Calculated maximum gap near the Fermi level and distance to the site's neighbours are given for 17 chlorine-doped crystals, using PBEsol as implemented in the unnamed plane-wave code.

| crystal | crystal structure | defect | max. gap near the Fermi level (eV) | mean distance to neighbours (Å) |
|---|---|---|---|---|
| Ga2Se3 | Cc | Cl-doped, cell of 50 atoms | 1.00 | 2.532 |
| AlAgTe2 | I-42d | Cl-doped, cell of 32 atoms | 0.96 | 2.912 |
| La2O3 | C2/m | Cl-doped, −4.5% biaxial strain in the (11-20) plane, cell of 25 atoms | 3.11 | 2.937 |
| ScIn2Cu3O6 | C2/m | Cl-doped, cell of 36 atoms | 0.83 | 2.181 |
| BaSrTi2O6 | R3m | Cl-doped, cell of 30 atoms | 1.87 | 2.442 |
| Mg2BiAsO6 | Cmcm | Cl-doped, cell of 40 atoms | 3.06 | 2.606 |
| ZnSe2O5 | Pbcn | Cl-doped, cell of 32 atoms | 2.01 | 2.535 |
| Ga3Te2Se | – | Cl-doped, sheet, cell of 36 atoms | 1.47 | 2.545 |
| Gd2O3 | Ia-3 | Cl-doped, cell of 40 atoms | 2.61 | 2.677 |
| PtGeSe2S2 | – | Cl-doped, sheet, cell of 36 atoms | 0.91 | 2.565 |
| MgSb2O6 | P4_2/mnm | Cl-doped, cell of 36 atoms | 0.84 | 2.386 |
| MgSiN2 | Pna2_1 | Cl-doped, cell of 32 atoms | 2.47 | 2.294 |
| Mg2Pb4Se3S3 | Cm | Cl-doped, cell of 24 atoms | 0.44 | 3.067 |
| HfSe2 | – | Cl-doped, sheet, cell of 48 atoms | 0.48 | 2.679 |
| Zn3Cd3TeSe5 | P3m1 | Cl-doped, cell of 36 atoms | 0.30 | 2.777 |
| K6Si2O7 | P2_1/c | Cl-doped, cell of 30 atoms | 3.14 | 2.354 |
| VAg3O4 | C2/c | Cl-doped, cell of 32 atoms | 0.60 | 2.258 |

Maximum gaps near the Fermi level range from 0.30 eV for Cl-doped Zn3Cd3TeSe5 to 3.14 eV for Cl-doped K6Si2O7. The tabulated values show no consistent link between maximum gap near the Fermi level and distance to the site's neighbours.